### The mean nearest-neighbour distance and formation energy of crystals that contain magnesium

With MACE-MPA-0 in MACE 0.3.16, the mean nearest-neighbour distance and formation energy were calculated for 13 crystals that contain magnesium. The results are listed in the table. The mean atomic mass is fixed by the formula. It is not obtained from the calculations.

```
crystal                    mean nearest-neighbour distance (Å)  formation energy (eV/atom)  mean atomic mass (u)
MgPbO3 (cubic perovskite)                                 2.26                     −0.9491                  55.9
Mg3Zn2Se5 (Immm)                                          2.70                     −0.9087                  59.9
Mg2Pb4TeSe4S (Amm2)                                       2.80                     −0.6761                 112.7
Mg2Co (P6_222)                                            2.64                      0.0348                  35.8
CsMg4As2P (P4/mmm)                                        2.81                     −0.6331                  51.4
BaMgSi (P4/nmm)                                           3.05                     −0.3909                  63.2
MgZn5O6 (P3m1)                                            2.00                     −1.7711                  37.3
Mg3CdHg4O8 (Pm)                                           2.09                     −1.2867                  69.7
Mg4VN4 (P-43m)                                            2.05                     −0.4516                  22.7
MgZn4Cd3O8 (Pm)                                           2.04                     −1.5294                  46.9
MgTi2ZnO6 (R3)                                            1.90                     −2.8011                  28.1
MgScGa (half-Heusler)                                     2.81                     −0.2683                  46.3
Mg2GeSnO6 (R3)                                            1.97                     −2.2092                  33.6
```

At the top of the range in mean nearest-neighbour distance stands BaMgSi, with 3.05 Å. At the bottom stands MgTi2ZnO6, with 1.90 Å. On the whole, the formation energy is higher in crystals whose mean nearest-neighbour distance is larger. The trend is not without exceptions. CsMg4As2P is an exception. Its mean nearest-neighbour distance is larger than that of Mg2Co (2.81 Å against 2.64 Å). Yet its formation energy, −0.6331 eV/atom, is lower than that of Mg2Co, 0.0348 eV/atom.